Density and volume per atom of elemental crystals

The following values of density and volume per atom were obtained by calculation for 19 elemental crystals. All calculations used PBEsol+D3(BJ) as implemented in VASP 6.6.1.

```
crystal,structure,density (g/cm³),volume per atom (Å³)
I,Cmce,5.89,35.8
Bi,R-3m,10.66,32.5
Sb,R-3m,7.13,28.3
Br,Cmce,4.78,27.7
Sb,bcc,8.10,24.9
Hf,hcp,14.28,20.8
Hf,fcc,14.31,20.7
Ge,Cmmm,6.82,17.7
Au,bcc,19.84,16.5
Ag,bcc,11.17,16.0
Al,Immm,2.88,15.6
Al,fcc,2.88,15.6
Al,I4mm,2.88,15.6
Si,I4_1/amd,3.21,14.5
Re,hcp,21.64,14.3
Os,hcp,23.11,13.7
Ru,hcp,12.87,13.0
Cu,I4/mmm,9.68,10.9
Be,bcc,2.02,7.4
```

- The volume per atom ranges from 7.4 Å³ for Be to 35.8 Å³ for I.
- The values of the density and of the volume per atom appear unrelated in this table.
- Dividing the mean atomic mass (in u) by the volume per atom (in Å³) and multiplying by 1.6605 yields the density in g/cm³.